**Calculated outward shift of the neighbours and maximum shift of a host atom of platinum vacancies**

Below are outward shift of the neighbours and maximum shift of a host atom for 8 platinum vacancies, as obtained from calculations with MEAM in LAMMPS.

```
crystal,crystal structure,defect,mean outward shift of neighbours (Å),max. shift of a host atom (Å)
NiPt,P4/mmm,"Pt vacancy, cell of 31 atoms",-0.01,0.05
Cu3Pt,Cu3Au type,"Pt vacancy, cell of 31 atoms",-0.01,0.01
Al2Pt,antifluorite,"Pt vacancy, cell of 47 atoms",-0.01,0.01
Ni2Pt,Immm,"Pt vacancy, cell of 26 atoms",-0.02,0.16
Cu5Pt,Cmmm,"Pt vacancy, cell of 35 atoms",-0.02,0.05
Al3Pt2,P-3m1,"Pt vacancy, cell of 44 atoms",-0.03,0.26
TiPt,Pmma,"Pt vacancy, cell of 31 atoms",-0.04,0.28
AlPt,P2_13,"Pt vacancy, cell of 31 atoms",-0.05,0.09
```

Where the maximum shift of a host atom is larger, the outward shift of the neighbours is usually smaller. Compared with the Pt vacancy in AlPt, the Pt vacancy in Al3Pt2 has a larger maximum shift of a host atom (0.26 Å against 0.09 Å) but a larger outward shift of the neighbours (−0.03 Å against −0.05 Å), contrary to the tendency.